Crystals with the zinc-blende structure: transverse speeds of sound

The table contains 9 crystals with the zinc-blende structure together with their transverse speeds of sound, which were calculated with PBE+D3 in CP2K. No calculation was needed for the mean atomic mass, as it was obtained from the formula of each crystal.

```
crystal  transverse speed of sound (km/s)  mean atomic mass (u)
GaN                                   4.2                    42
CdTe                                  1.5                   120
CuBr                                  1.5                    72
InAs                                  2.1                    95
BAs                                   5.0                    43
GeC                                   5.1                    42
GaP                                   3.5                    50
CdS                                   1.9                    72
GaBi                                  1.7                   139
```

When the crystals were compared, those with a higher transverse speed of sound mostly had a lower mean atomic mass. This did not hold for InAs and CuBr. The transverse speed of sound of InAs was higher, 2.1 km/s against 1.5 km/s, yet its mean atomic mass was higher, 95 u against 72 u.